Gold-doped crystals: calculated change in volume per atom and substitution energy

We calculated the change in volume per atom and substitution energy of 19 gold-doped crystals with PBEsol in the unnamed code, and the table collects the results.

```
crystal       crystal structure                      defect  change in volume (%)  substitution energy (eV)
Ge2Sn4Te3Se3                 Pm  Au-doped, cell of 24 atoms                -1.776                     0.529
CdSe                zinc blende  Au-doped, cell of 32 atoms                -0.757                     2.047
Mg2CdSeS2                Cmc2_1  Au-doped, cell of 36 atoms                -0.342                     3.905
ZrAg                     P4/nmm  Au-doped, cell of 32 atoms                -0.034                    -0.895
CuAg5Sn2                     Pm  Au-doped, cell of 32 atoms                 0.092                    -0.147
Nb3Ir                     Pm-3n  Au-doped, cell of 32 atoms                 0.448                     1.190
AlPt3                    P4/mbm  Au-doped, cell of 32 atoms                 0.452                     0.473
ThPd                       Pnma  Au-doped, cell of 32 atoms                 0.509                     0.208
AlPd                  CsCl type  Au-doped, cell of 32 atoms                 0.731                     1.038
Cu4Pd                      C2/m  Au-doped, cell of 30 atoms                 0.742                     0.232
Al2NiPt                  I4/mmm  Au-doped, cell of 32 atoms                 0.749                     1.420
AlRu                  CsCl type  Au-doped, cell of 32 atoms                 1.132                     2.606
SiC                 zinc blende  Au-doped, cell of 54 atoms                 1.359                     5.806
SrCu2O3                    Cmmm  Au-doped, cell of 36 atoms                 1.504                     1.532
PdSe2                      Pa-3  Au-doped, cell of 24 atoms                 1.682                     1.067
CaCuP                  P6_3/mmc  Au-doped, cell of 24 atoms                 1.830                     0.003
Ni2Ge                  P6_3/mmc  Au-doped, cell of 36 atoms                 2.057                     1.077
Ni4W                       I4/m  Au-doped, cell of 30 atoms                 2.058                     0.745
ThNi2               cubic Laves  Au-doped, cell of 24 atoms                 2.306                     0.123
```

The substitution energy does not follow the change in volume per atom in any clear way here. The defects are neutral, and their energies refer to atoms exchanged with the pure elements.